Calculations with Stillinger-Weber in LAMMPS supply the Young's modulus, density and Debye temperature of 13 crystals that contain cadmium, and these values make up the table below.

```
crystal,Young's modulus (GPa),density (g/cm³),elastic Debye temperature (K)
Zn3CdSeS3 (Pm),89.1,4.59,324
ZnCd2HgS4 (Cm),83.6,5.45,283
ZnCd3Se3S (Amm2),84.7,5.45,278
ZnCd3Se3S (R3m),84.3,5.43,278
Zn2Cd2TeSe2S (Pmm2),81.2,5.42,271
ZnCdSe2 (Pmc2_1),76.3,5.55,262
Cd4Hg4SeS7 (Pm),80.1,6.37,250
Cd4Te2SeS (Pmm2),64.5,5.66,226
Cd5HgTe3S3 (P3m1),62.3,5.90,218
Cd3Hg3TeSe2S3 (P31m),67.1,6.71,217
CdHg3SeS3 (Amm2),68.9,7.17,215
Cd4Te3Se (Amm2),56.7,5.85,202
CdHg3Te3Se (Pmm2),45.2,7.58,157
```

The highest Debye temperature in the table belongs to Zn3CdSeS3 (324 K), the lowest to CdHg3Te3Se (157 K). A general tendency may be observed here: the higher the Young's modulus, the higher, as a rule, the Debye temperature.

Consider, as a counterexample, CdHg3SeS3 and Cd4Te2SeS. The Young's modulus is 68.9 GPa for CdHg3SeS3 and 64.5 GPa for Cd4Te2SeS, whereas the Debye temperature is 215 K and 226 K, so the Debye temperature of CdHg3SeS3 is lower despite its higher Young's modulus. Averaged over the 6 crystals that contain zinc, the Debye temperature is 283 K. For the remaining crystals the mean is 212 K.